The ionisation energy and minimum direct gap of films that contain gallium

This table gives calculated values of the ionisation energy and minimum direct gap for 10 films that contain gallium. The calculations were carried out with TPSS in VASP 6.6.1. Structural relaxation was done separately, with PBE, before the properties were calculated.

```
crystal            crystal structure                     film  ionisation energy (eV)  minimum direct gap (eV)
Al2Ga4Sb4AsP(010)                  –    9 Å, P at the surface                    4.70                     0.77
Al2GaSb3(010)                   Imm2                   19.8 Å                    4.73                     1.07
GaSb(110)                zinc blende                    4.4 Å                    4.84                     1.32
GaInAs2(11-20)                   R3m                    8.4 Å                    4.96                     1.04
AlGaInAs3(100)                  Imm2                    8.3 Å                    5.02                     1.18
AlGaIn2N4(11-20)                P3m1                    5.1 Å                    5.13                     0.68
Al2Ga3SbN6(100)                    –  10 Å, Sb at the surface                    5.14                     2.38
Ga4SbAsP2(100)                     –   8 Å, Sb at the surface                    5.17                     1.78
Ga4AsP2N(100)                      –    8 Å, N at the surface                    5.37                     1.47
Ga2AsP(100)                        –   8 Å, As at the surface                    5.37                     1.90
```

Of all the entries, AlGaIn2N4(11-20) shows the smallest minimum direct gap and Al2Ga3SbN6(100) the largest, with values of 0.68 eV and 2.38 eV respectively. Crystals with a larger minimum direct gap tend to have a higher ionisation energy as well, although the relation is not strict. Not every pair follows this rule. With 1.07 eV against 0.68 eV, Al2GaSb3(010) has a larger minimum direct gap than AlGaIn2N4(11-20), but its ionisation energy is lower: 4.73 eV compared with 5.13 eV.